**Crystals that contain oxygen: effective electron mass and band gap**

This entry covers 7 crystals that contain oxygen. Their effective electron mass and band gap were calculated with TPSS, using VASP. Before these calculations, each structure had been relaxed with PBE. Mean atomic masses are taken from the formulas.

```
crystal     structure  electron mass (mₑ)  mean atomic mass (u)  band gap (eV)
Sc2ZrHfO7      Cmc2_1               2.401                    43          3.121
BaTiSnPbO6   P4_2/mmc               0.859                    61          2.805
TiO2           P6_222               1.176                    27          3.435
AlIn2Cu3O6       C2/m               0.498                    45          0.547
La4Zr3O12         R-3               1.585                    54          4.109
MgGeO3           C2/c               0.336                    29          2.461
AgSn2SbO6          R3               0.396                    56          1.622
```

Sc2ZrHfO7 has the largest effective electron mass in the table, at 2.401 mₑ. MgGeO3 has the smallest, at 0.336 mₑ. In this table, the effective electron mass tends to be larger where the band gap is larger. MgGeO3 has a larger band gap than AlIn2Cu3O6, at 2.461 eV against 0.547 eV. Yet its effective electron mass is smaller, at 0.336 mₑ against 0.498 mₑ. These results do not settle whether each crystal can be made. Some are purely theoretical.